## Table of band gaps for crystals of three elements

The table lists the band gaps of 11 crystals of three elements, calculated with B3LYP in VASP. Prior to these calculations, the crystal structures were relaxed with PBE+D3(BJ). The column of mean atomic masses follows from the formulas and requires no calculation of the crystals.

```
crystal,band gap (eV),mean atomic mass (u)
Bi4Sb2Te9 (C2/m),0.745,148.5
CdHgI4 (P-4m2),2.707,136.8
CuSbTe2 (Pnma),1.054,110.1
GaIn3Se4 (P3m1),1.461,91.3
SnPbO2 (I-4m2),1.575,89.5
SnPbO2 (Pmma),1.566,89.5
Mo2Se3S (P-3m1),1.410,76.8
CuSbS2 (Pnma),1.986,62.4
MgHgCl4 (P-4m2),3.967,61.1
SbAsO3 (P2_1/c),4.799,48.9
MgGeO3 (P4mm),3.413,29.0
```

With some exceptions, the crystals with a higher mean atomic mass are those with a smaller band gap. Compared with Mo2Se3S, CdHgI4 has a higher mean atomic mass (136.8 u against 76.8 u) and nevertheless a larger band gap (2.707 eV against 1.410 eV). Among the listed crystals, the band gap is largest for SbAsO3 (4.799 eV) and smallest for Bi4Sb2Te9 (0.745 eV).